# Summary of density and mean nearest-neighbour distance for crystals that contain tin

For 13 crystals that contain tin we calculated the density and mean nearest-neighbour distance with WC in Quantum ESPRESSO. The values are set out in the following table. Unlike the other columns, the mean atomic mass is fixed by the formula and not calculated.

```
crystal           structure  mean atomic mass (u)  density (g/cm³)  mean nearest-neighbour distance (Å)
SnPb              CsCl type                   163             9.65                                3.315
BaSn3            Cu3Au type                   123             7.02                                3.456
SnTe              CsCl type                   123             7.38                                3.302
YSn3             Cu3Au type                   111             7.33                                3.290
ZrRu2Sn             Heusler                   103            10.41                                2.774
LiAgSnSb2             P-4m2                    95             5.86                                2.788
ScSn3As4              Pm-3m                    88             6.39                                2.834
SnS2                  I-42d                    61             3.69                                2.415
Sn3N4                 Fd-3m                    59             7.31                                2.132
Si3Ge2Sn               P3m1                    58             4.18                                2.409
Si3Sn                  P3m1                    51             3.61                                2.414
Sr2TiSnO6              I4/m                    44             5.80                                2.091
TiSnO3     cubic perovskite                    43             5.99                                2.114
```

A larger mean nearest-neighbour distance tends to go with a higher mean atomic mass, although not in every case. Compare ScSn3As4 with ZrRu2Sn: mean nearest-neighbour distance 2.834 Å against 2.774 Å, mean atomic mass 88 u against 103 u. Here the larger mean nearest-neighbour distance comes with a lower mean atomic mass, contrary to the tendency. The comparison of Si3Sn with Sn3N4 also runs counter to the pattern. The mean nearest-neighbour distance is larger for Si3Sn (2.414 Å against 2.132 Å), whereas the mean atomic mass of Si3Sn is lower (51 u against 59 u).